Effective hole mass and minimum direct gap of crystals of three elements

The values of effective hole mass and minimum direct gap shown here for 10 crystals of three elements were obtained from calculations with MS2, run in GPAW. The crystal structures used here had been relaxed beforehand with PBEsol. The mean atomic mass depends only on the formula of a crystal and is therefore not part of the calculated results.

| crystal | structure | hole mass (mₑ) | mean atomic mass (u) | minimum direct gap (eV) |
|---|---|---|---|---|
| Al3GaO6 | R3 | 1.805 | 24.7 | 5.27 |
| ZnBeS2 | P3m1 | 0.577 | 34.6 | 3.73 |
| Mg2ZnO3 | I4/mmm | 0.826 | 27.0 | 3.66 |
| LiScS2 | R-3m | 0.541 | 29.0 | 2.95 |
| YAlN2 | P-4m2 | 1.221 | 36.0 | 2.56 |
| Ga3AlN4 | P-43m | 0.443 | 36.5 | 2.51 |
| SiSn3C4 | P-43m | 0.502 | 54.0 | 1.83 |
| ScInN2 | R3m | 0.908 | 46.9 | 1.35 |
| HfNiSi | half-Heusler | 0.731 | 88.4 | 1.21 |
| ZrSiC2 | P6_3mc | 0.704 | 35.8 | 1.06 |

Crystals with a higher mean atomic mass tend to have a smaller minimum direct gap, though not in every case. The tendency does not hold for SiSn3C4 and ZrSiC2. Although the mean atomic mass of SiSn3C4 is higher (54.0 u compared with 35.8 u), its minimum direct gap of 1.83 eV is larger than the 1.06 eV of ZrSiC2.